This table gives calculated values of the mean nearest-neighbour distance and work function for 10 films that contain indium. All values come from PBE calculations run in Quantum ESPRESSO.

| crystal | crystal structure | film | mean nearest-neighbour distance (Å) | work function (eV) |
|---|---|---|---|---|
| K2InTl(110) | F-43m | 8.7 Å | 3.41 | 2.06 |
| InSn2(100) | P2_1 | 8.9 Å | 3.10 | 3.85 |
| Ga3In3Bi4Sb2(001) | – | 15 Å, Sb at the surface | 3.00 | 4.79 |
| In2Ag(10-11) | P-3m1 | 10.7 Å | 2.89 | 3.95 |
| In3Ag2(10-10) | P-3m1 | 8.3 Å | 2.86 | 4.00 |
| In2BiP(100) | – | 10 Å, P at the surface | 2.76 | 4.33 |
| ScIn2S3(001) | – | 8 Å, In at the surface | 2.65 | 4.53 |
| Sc4In2PN5(10-10) | – | 11 Å, P at the surface | 2.23 | 4.08 |
| InBP2(11-20) | P3m1 | 5.5 Å | 2.10 | 4.93 |
| InAlN2(010) | Pmn2_1 | 11.8 Å | 1.96 | 4.99 |

As a tendency, a crystal with a larger work function has a smaller mean nearest-neighbour distance. One exception is Ga3In3Bi4Sb2(001), whose work function of 4.79 eV is larger than the 4.08 eV of Sc4In2PN5(10-10), whilst its mean nearest-neighbour distance, 3.00 Å, is larger than 2.23 Å. The work function ranges from 2.06 eV for K2InTl(110) to 4.99 eV for InAlN2(010).